We report here the volume per atom and density of 14 elemental crystals, as calculated at the BLYP level in VASP.

\begin{tabular}{lrrr}
\hline
crystal & structure & volume per atom (Å³) & density (g/cm³) \\
\hline
Co & bcc & 11.05 & 8.86 \\
Fe & Fmmm & 11.84 & 7.83 \\
H & I4/mmm & 15.79 & 0.11 \\
Si & I4\_1/amd & 16.65 & 2.80 \\
Mo & hcp & 16.83 & 9.47 \\
Al & C2/c & 18.80 & 2.38 \\
Au & Pm-3m & 22.48 & 14.55 \\
Se & hcp & 24.84 & 5.28 \\
Cd & C2/c & 29.57 & 6.31 \\
Mg & Pm-3m & 29.66 & 1.36 \\
Sn & C2/m & 30.89 & 6.38 \\
Te & R-3m & 35.99 & 5.89 \\
Yb & fcc & 37.31 & 7.70 \\
Cs & I4\_1/amd & 125.17 & 1.76 \\
\hline
\end{tabular}

Within this set, the volume per atom does not vary with the density in any systematic way. The density equals the mean atomic mass divided by the volume per atom. With the mass in u and the volume in Å³, multiplying by 1.6605 gives the density in g/cm³. Of the crystals considered, Au has the highest density, at 14.55 g/cm³, whereas H, at 0.11 g/cm³, has the lowest.